Calculated volume per atom, effective electron mass and band gap of crystals of three elements

For 14 crystals of three elements, the volume per atom, effective electron mass and band gap were calculated with SG4. The program used was VASP 6.6.1. The table below shows the results.

```
crystal          structure  volume per atom (Å³)  electron mass (mₑ)  band gap (eV)
MgGeSb2              I-42d                 30.93                0.04            0.3
Al2SbAs                R3m                 25.83                0.10            0.4
Mg3BeC2              Pn-3m                 11.71                0.25            0.6
HfCdN2            I4_1/amd                 12.47                0.21            0.6
MgBe7C4              P-43m                  7.49                0.29            0.8
Cd2GeO4              I-42d                 14.41                0.22            1.1
AlIn3O4               Amm2                 16.73                0.19            1.2
SrSnO3    cubic perovskite                 13.43                0.20            1.3
Bi2TeO6               Cmce                 13.38                0.45            1.4
Ba2Cu2O3              C2/m                 20.53                0.85            1.8
Ba2MgO3              P-3m1                 16.53                0.56            2.0
Al3InO4               Amm2                 14.00                0.97            2.1
Ca2MgO3              P-3m1                 12.18                0.66            3.9
ThZr2O6               C2/m                 14.45                1.48            4.4
```

When the crystals are compared by effective electron mass, those with a larger effective electron mass mostly also have a larger band gap. Compare Mg3BeC2 and AlIn3O4. Mg3BeC2 has the larger effective electron mass, 0.25 mₑ against 0.19 mₑ. Its band gap, however, is smaller: 0.6 eV against 1.2 eV. ThZr2O6 has the largest effective electron mass, 1.48 mₑ. MgGeSb2 has the smallest, 0.04 mₑ.